**Calculated formation energy and mean nearest-neighbour distance of crystals of space group P3m1 that contain sulfur**

Below are 15 crystals of space group P3m1 that contain sulfur with their formation energy and mean nearest-neighbour distance, each calculated with r2SCAN+D3(BJ) using VASP.

```json
[
  {"crystal": "Re2W2Se7S", "formation energy (eV/atom)": -0.4089, "mean nearest-neighbour distance (Å)": 2.5009},
  {"crystal": "Pt4Te5S3", "formation energy (eV/atom)": -0.4115, "mean nearest-neighbour distance (Å)": 2.5514},
  {"crystal": "Pt4Se5S3", "formation energy (eV/atom)": -0.4561, "mean nearest-neighbour distance (Å)": 2.4639},
  {"crystal": "ReMoTeSeS2", "formation energy (eV/atom)": -0.4917, "mean nearest-neighbour distance (Å)": 2.4717},
  {"crystal": "NbRe3Se3S5", "formation energy (eV/atom)": -0.5188, "mean nearest-neighbour distance (Å)": 2.4460},
  {"crystal": "ReW3Se3S5", "formation energy (eV/atom)": -0.6986, "mean nearest-neighbour distance (Å)": 2.4328},
  {"crystal": "Ti2Re2Se7S", "formation energy (eV/atom)": -0.6989, "mean nearest-neighbour distance (Å)": 2.5121},
  {"crystal": "HfWTeS3", "formation energy (eV/atom)": -0.9065, "mean nearest-neighbour distance (Å)": 2.5272},
  {"crystal": "TiSnSeS3", "formation energy (eV/atom)": -0.9877, "mean nearest-neighbour distance (Å)": 2.5229},
  {"crystal": "HfPtSe3S", "formation energy (eV/atom)": -1.0822, "mean nearest-neighbour distance (Å)": 2.5425},
  {"crystal": "ZrSnSeS3", "formation energy (eV/atom)": -1.1802, "mean nearest-neighbour distance (Å)": 2.5929},
  {"crystal": "HfSnSeS3", "formation energy (eV/atom)": -1.1896, "mean nearest-neighbour distance (Å)": 2.5778},
  {"crystal": "Zr2Sn2SeS7", "formation energy (eV/atom)": -1.2014, "mean nearest-neighbour distance (Å)": 2.5766},
  {"crystal": "Hf4Te3Se3S2", "formation energy (eV/atom)": -1.4083, "mean nearest-neighbour distance (Å)": 2.6915},
  {"crystal": "Zr5TeSe8S", "formation energy (eV/atom)": -1.5517, "mean nearest-neighbour distance (Å)": 2.6859}
]
```

Of all entries, Re2W2Se7S has the highest formation energy (-0.4089 eV/atom) and Zr5TeSe8S the lowest formation energy (-1.5517 eV/atom). Crystals with a higher formation energy tend to have a smaller mean nearest-neighbour distance, though not in every case. One exception involves Re2W2Se7S and ReW3Se3S5. The formation energy of Re2W2Se7S (-0.4089 eV/atom) exceeds that of ReW3Se3S5 (-0.6986 eV/atom), while its mean nearest-neighbour distance (2.5009 Å) is larger than that of ReW3Se3S5 (2.4328 Å). The 3 crystals that contain zirconium have a mean formation energy of -1.3111 eV/atom, the others a mean of -0.7716 eV/atom. The formation energy drops steadily along TiSnSeS3 -0.9877 eV/atom, ZrSnSeS3 -1.1802 eV/atom, HfSnSeS3 -1.1896 eV/atom, where a single element descends its group.